The table below lists the density and volume per atom of 9 crystals that contain lanthanum, as calculated with MACE-MPA-0 in MACE 0.3.16. The mean atomic mass in the table is not a result of the calculations but follows directly from the chemical formula.

```
crystal       structure  density (g/cm³)  volume per atom (Å³)  mean atomic mass (u)
KLaBi            I4/mmm             5.33                  40.2                 129.0
LaInPt4           F-43m            14.77                  19.4                 172.3
LaMnCo             Imma             7.87                  17.8                  84.3
LaYCo4Au4As4         Pm            10.60                  17.4                 110.8
La3TaO7            Cmmm             6.89                  15.5                  64.5
LaNdCuO4           I4mm             6.82                  14.3                  58.7
LaLu2AlO6          I4/m             7.75                  13.1                  61.2
La2VCrO6         P4/mmm             6.46                  12.3                  47.7
LaSc4AlN6          C2/m             4.87                  12.2                  35.8
```

With 40.2 Å³, KLaBi shows the largest volume per atom of the set, while LaSc4AlN6, with 12.2 Å³, shows the smallest. Taken as a whole, the data suggest that a larger volume per atom is usually accompanied by a higher mean atomic mass. The tendency does not hold for KLaBi and LaInPt4. With a volume per atom of 40.2 Å³, KLaBi exceeds LaInPt4 (19.4 Å³) in this respect, but its mean atomic mass of 129.0 u is lower than that of LaInPt4, which is 172.3 u. The 4 crystals that contain oxygen have a mean volume per atom of 13.8 Å³, against 21.4 Å³ for the remaining entries.